# A table of crystals of space group Cmmm: maximum atomic spin moment, density of states near the Fermi level and degree of spin polarisation near the Fermi level

Using WC in FLEUR, we calculated the maximum atomic spin moment, density of states near the Fermi level and degree of spin polarisation near the Fermi level of 14 crystals of space group Cmmm, and the results are collected in the table below. The structures used here come from an earlier relaxation with PBEsol, a different method from the one used for the values. Unlike the other columns, the mean atomic mass was not calculated but simply read off the chemical formula.

```
crystal      max. spin moment of an atom (μB)  DOS within 0.2 eV of the Fermi level (states/eV per atom)  mean atomic mass (u)  degree of spin polarisation (%)
TaVO4                                   1.541                                                       0.54                 49.31                               88
HfVSe4                                  1.253                                                       0.65                 90.89                               82
Fe4Co3Ni                                2.689                                                       1.00                 57.36                               71
MnCo2Pd5                                3.550                                                       0.94                 88.11                               55
Fe2Ni2PdPt3                             3.110                                                       0.89                115.09                               52
CoCu3                                   1.343                                                       0.69                 62.39                               48
MnCo2Ni5                                2.745                                                       1.18                 58.28                               34
TiTaO4                                  0.265                                                       0.58                 48.80                               27
MnPt5                                   3.671                                                       1.05                171.72                               23
MnPt7                                   3.628                                                       1.21                177.56                               22
Fe7Ni                                   2.326                                                       1.01                 56.20                               20
TaRuO4                                  0.222                                                       0.64                 57.67                               20
CoW5                                    1.276                                                       0.90                163.02                               18
MnCo2Pt5                                3.394                                                       1.03                143.53                                1
```

Of all the crystals here, MnPt5 has the largest maximum atomic spin moment, at 3.671 μB, and TaRuO4 the smallest maximum atomic spin moment, at 0.222 μB. A higher density of states near the Fermi level tends to go with a larger maximum atomic spin moment in this table. One pair that breaks the pattern is HfVSe4 and TaVO4. Although HfVSe4 has a higher density of states near the Fermi level (0.65 states/eV per atom, compared with 0.54 states/eV per atom for TaVO4), its maximum atomic spin moment is smaller (1.253 μB, compared with 1.541 μB). A further exception comes from MnCo2Ni5 and MnCo2Pd5. The density of states near the Fermi level of MnCo2Ni5 is higher, 1.18 states/eV per atom compared with 0.94 states/eV per atom, but its maximum atomic spin moment of 2.745 μB is smaller than the 3.550 μB found for MnCo2Pd5. Those 3 crystals that contain oxygen come out at 0.676 μB for the mean maximum atomic spin moment, and the remaining crystals at 2.635 μB. Fe2Ni2PdPt3 (0.89 states/eV per atom) and CoW5 (0.90 states/eV per atom) are a near match in density of states near the Fermi level. In maximum atomic spin moment, however, they stand well apart, at 3.110 μB and 1.276 μB.